## Crystals of space group R3c: lattice parameter c and volume per atom

The table below lists the lattice parameter c and volume per atom of 14 crystals of space group R3c, as calculated with CHGNet 0.3.0 in the chgnet package. The column for mean atomic mass follows from the formula of each crystal and does not depend on the calculations.

| crystal | c (Å) | volume per atom (Å³) | mean atomic mass (u) |
|---|---|---|---|
| LaBiO3 | 15.58 | 17.4 | 79.2 |
| ScBiO3 | 14.55 | 14.0 | 60.4 |
| FeSbO3 | 14.18 | 12.9 | 45.1 |
| BiFeO3 | 14.01 | 12.8 | 62.6 |
| NaTaO3 | 13.73 | 12.2 | 50.4 |
| GaInO3 | 13.99 | 11.4 | 46.5 |
| AlBiO3 | 13.36 | 11.4 | 56.8 |
| LiNbO3 | 14.14 | 11.2 | 29.6 |
| ScGaO3 | 13.94 | 11.0 | 32.5 |
| LiTaO3 | 13.96 | 10.9 | 47.2 |
| TiVO3 | 14.09 | 10.9 | 29.4 |
| TiFeO3 | 13.87 | 10.8 | 30.3 |
| VMnO3 | 13.69 | 10.8 | 30.8 |
| AlFeO3 | 13.38 | 9.6 | 26.2 |

As a rule, those crystals whose lattice parameter c is larger also have a volume per atom that is larger. Not every crystal fits. TiVO3 has a larger lattice parameter c than NaTaO3 (14.09 Å against 13.73 Å), but a smaller volume per atom (10.9 Å³ against 12.2 Å³).